Computed minimum direct gap and volume per atom for crystals that contain barium

This table holds minimum direct gap and volume per atom for 15 crystals that contain barium. The calculations used PBE as implemented in the unnamed plane-wave code. The column with mean atomic mass needs no calculation. The formula fixes it.

```
crystal	structure	minimum direct gap (eV)	volume per atom (Å³)	mean atomic mass (u)
BaLaAgTeO6	F-43m	0.2	15.03	61
Ba3P4	Fdd2	0.5	30.45	77
K2BaSi4	Ima2	1.3	30.87	47
BaSe	rock salt	2.2	36.88	108
Ba2TiSnO6	Amm2	2.4	14.04	54
BaSrHfTiO6	Pmm2	2.6	13.76	55
Ba2TaBiO6	R-3	2.6	16.12	76
Ba2HfTiO6	Pmm2	2.8	14.13	60
BaNaLaTeO6	F-43m	2.8	14.10	52
Ba3MgNb2O9	P-3m1	3.0	13.99	51
BaSrZr2O6	Amm2	3.6	14.83	50
BaSrZrHfO6	P2/m	3.6	14.61	59
Ba2LaTaO6	R-3	3.8	16.45	69
Ba3Zr2SnO9	Cmmm	3.8	14.91	57
BaCl2	Pnma	5.1	30.44	69
```

- Sorted by volume per atom, the crystals show no clear pattern in minimum direct gap.
- Ba3P4 and BaCl2 have nearly the same volume per atom (30.45 Å³ and 30.44 Å³). Their minimum direct gap differs clearly: 0.5 eV against 5.1 eV.
- In minimum direct gap, BaLaAgTeO6 sits at the bottom with 0.2 eV. BaCl2 sits at the top with 5.1 eV.
- For the 3 crystals that contain zirconium, the minimum direct gap averages 3.7 eV. The remaining crystals average 2.4 eV.